Elemental crystals: elastic constant C11, minimum optical phonon frequency and maximum zone-centre phonon frequency without LO shift

Here we compare 17 elemental crystals. For each one the table gives the elastic constant C11, minimum optical phonon frequency and maximum zone-centre phonon frequency without LO shift. The values come from PET-MAD-S 1.6 calculations in UPET 0.3.1.

```
crystal  structure  C11 (GPa)  min. optical phonon at Γ (cm⁻¹)  max. phonon at Γ, no LO shift (cm⁻¹)
Si             R-3     181.31                              144                                 478.1
Al        P6_3/mmc     139.07                               94                                 339.0
Al             hcp     148.21                              159                                 331.2
Li             hcp      22.89                              127                                 300.7
Fe             hcp     490.77                              247                                 300.4
Li            R-3m      23.83                              112                                 281.8
Mg             hcp      65.79                              122                                 256.5
Cu             hcp     211.05                              110                                 255.6
Ti          P6/mmm     178.28                              146                                 217.1
Pd             hcp     225.94                               71                                 216.3
Ir             hcp     513.75                              101                                 202.5
Zr             hcp     133.80                               88                                 155.1
Ta          P6/mmm     284.73                             −117                                 146.3
Te          P3_221      22.61                               83                                 137.8
Te          P3_121      22.54                               84                                 137.8
Hf             hcp     145.89                               82                                 109.8
Lu             hcp      69.72                               51                                 107.2
```

As a rule, a higher maximum zone-centre phonon frequency without LO shift comes with a higher minimum optical phonon frequency. The rule is a tendency, not a law. An exception is Al (P6_3/mmc) against Ti. Its maximum zone-centre phonon frequency without LO shift is higher (339.0 cm⁻¹ against 217.1 cm⁻¹), yet its minimum optical phonon frequency is lower (94 cm⁻¹ against 146 cm⁻¹). The maximum zone-centre phonon frequency without LO shift of Si is 478.1 cm⁻¹. This is the highest value here. The lowest value belongs to Lu, at 107.2 cm⁻¹. In this table, a negative frequency marks an imaginary phonon mode. Such a mode means the structure is not stable in this form.